I calculated the minimum direct gaps of 13 crystals of four elements with TASK in GPAW, and the table below lists the results. Geometries: relaxed earlier with PBE+D3(BJ), then kept fixed for these calculations. I took the mean atomic mass from the formula, not from the calculations.

| crystal | structure | mean atomic mass (u) | minimum direct gap (eV) |
|---|---|---|---|
| Bi6Te4Se3S2 | Cm | 137.69 | 0.9 |
| Sb6Te4Se3S2 | Cm | 102.80 | 0.3 |
| ScVAs2Br2 | Pm | 67.59 | 1.0 |
| AlBPN | P-6m2 | 20.69 | 0.8 |
| BiSbTe2Se | R3m | 132.98 | 0.5 |
| GaIn3TeSe3 | P3m1 | 97.34 | 1.3 |
| CaLuH2N | P-6m2 | 46.21 | 1.0 |
| LuScBr2O2 | P4mm | 68.62 | 4.9 |
| Hf2Sn2Se3S5 | Cm | 82.63 | 0.2 |
| LuNbP2I2 | Pm | 97.27 | 1.6 |
| Ge2Sn2SeS7 | P3m1 | 57.17 | 1.1 |
| LuTlPI | R3m | 134.31 | 3.3 |
| ZrPtSe2S2 | C2/m | 84.73 | 0.8 |

Sorting by the mean atomic mass does not bring the minimum direct gap into any recognisable order. Taking only the 4 crystals that contain lutetium, I get a mean minimum direct gap of 2.7 eV. The others give 0.8 eV. Not all of these crystals are known to be makeable. Calculations like these cannot settle that, and some exist only on paper.